Selected crystals that contain holmium and their calculated volume per atom and formation energy

The following table presents the volume per atom and formation energy of 6 crystals that contain holmium, as calculated with PBE using VASP 6.6.1. Of the quantities listed, the mean atomic mass alone is taken from the formula and not from the calculations.

<table>
<tr><th>crystal</th><th>mean atomic mass (u)</th><th>volume per atom (Å³)</th><th>formation energy (eV/atom)</th></tr>
<tr><td>Ho2NiGe3 (P6/mmm)</td><td>101</td><td>19.54</td><td>-0.727</td></tr>
<tr><td>HoGa7Ni3 (R-3c)</td><td>75</td><td>15.77</td><td>-0.414</td></tr>
<tr><td>Ho2Mn12P7 (P-6)</td><td>57</td><td>12.73</td><td>-0.713</td></tr>
<tr><td>HoCr2Fe10 (Immm)</td><td>64</td><td>12.57</td><td>-0.004</td></tr>
<tr><td>HoFe3B3 (P6_3/mmc)</td><td>52</td><td>11.98</td><td>-0.066</td></tr>
<tr><td>Ho2Cr3C6 (Cmmm)</td><td>51</td><td>10.48</td><td>0.231</td></tr>
</table>

Of all the entries, Ho2NiGe3 shows the largest volume per atom (19.54 Å³), while Ho2Cr3C6 shows the smallest volume per atom (10.48 Å³). The table shows a tendency for the mean atomic mass to increase along with the volume per atom, such that crystals with a larger volume per atom mostly have a higher mean atomic mass. A counterexample is provided by Ho2Mn12P7 and HoCr2Fe10. With a volume per atom of 12.73 Å³, Ho2Mn12P7 exceeds the 12.57 Å³ of HoCr2Fe10 in this respect, yet its mean atomic mass is lower: 57 u, as opposed to 64 u for HoCr2Fe10.

The volumes given by PBE are typically a little too large, and the resulting densities accordingly a little too low.